Here 9 point defects in crystals that contain indium are compared by their distance to the site's neighbours and change in volume per atom, each value calculated with r2SCAN as implemented in VASP 6.6.1.

| crystal | crystal structure | defect | mean distance to neighbours (Å) | change in volume (%) |
|---|---|---|---|---|
| MgInBr3 | Pnma | 8.33% Te | 2.9488 | −0.007 |
| In2Pt8As | P4/mmm | Pb-doped, cell of 44 atoms | 2.8911 | 0.548 |
| Sr2InPd2 | C2/c | 25% Ag | 2.8587 | 2.773 |
| GaInSe2 | P4/mmm | As-doped, cell of 32 atoms | 2.7650 | −0.937 |
| AlGaIn2As4 | R3m | 12.5% Ge | 2.5084 | −0.434 |
| InAuTe2 | R3m | As-doped, cell of 28 atoms | 2.4731 | −1.057 |
| InCuSe2 | I-42d | Si-doped, cell of 32 atoms | 2.4666 | −1.043 |
| InN | wurtzite | O-doped, cell of 36 atoms | 2.2367 | 0.631 |
| Ga5InN6 | R3 | 20% Zn | 2.0024 | 0.587 |

If the crystals are sorted by distance to the site's neighbours, the change in volume per atom column does not follow in any clear way. Of all entries, MgInBr3 with 8.33% Te shows the largest distance to the site's neighbours (2.9488 Å), while Ga5InN6 with 20% Zn shows the smallest (2.0024 Å). Both Pb-doped In2Pt8As and Sr2InPd2 with 25% Ag have close values of distance to the site's neighbours (2.8911 Å and 2.8587 Å), yet Pb-doped In2Pt8As has a change in volume per atom of 0.548 % and Sr2InPd2 with 25% Ag one of 2.773 %.